On the distance to the site's neighbours and change in volume per atom of point defects in crystals that contain nitrogen

The following table gives the distance to the site's neighbours and change in volume per atom of 14 point defects in crystals that contain nitrogen. Every value in it was calculated with PBEsol in VASP.

| crystal | crystal structure | defect | mean distance to neighbours (Å) | change in volume (%) |
|---|---|---|---|---|
| YN | rock salt | 25% Zr | 2.38 | -5.385 |
| InN | zinc blende | Zn-doped, cell of 32 atoms | 2.05 | -1.579 |
| Al2GaN3 | P6_3mc | 25% Si | 1.85 | -0.699 |
| YSc2InN4 | P4mm | Zr-doped, cell of 32 atoms | 2.27 | 0.221 |
| Sc3InN4 | C2/m | 8.33% Zr | 2.22 | 0.304 |
| AlGa2N3 | P3m1 | 5.56% C | 1.96 | 0.741 |
| Al3InN4 | P3m1 | 12.5% C | 2.11 | 0.905 |
| ZnSiN2 | R3m | 12.5% C, −1.2% biaxial strain in the (0001) plane | 1.74 | 1.152 |
| AlN | wurtzite | Ge-doped, +2.4% biaxial strain in the (0001) plane, cell of 48 atoms | 2.29 | 1.832 |
| MoN | P6_3/mmc | F-doped, cell of 32 atoms | 2.34 | 1.898 |
| TaVN2 | P-6 | 11.1% Sb | 2.32 | 1.900 |
| B3PN2 | Cmc2_1 | 5.56% Si | 1.82 | 2.663 |
| Sc3In2N5 | R-3m | 6.67% S | 2.50 | 3.420 |
| Al5InN6 | P3m1 | 20% Ge | 1.94 | 3.977 |

I find the largest change in volume per atom for Al5InN6 with 20% Ge, at 3.977 %, and the smallest for YN with 25% Zr, at -5.385 %. If there is a connection between change in volume per atom and distance to the site's neighbours in these crystals, the table does not show it clearly.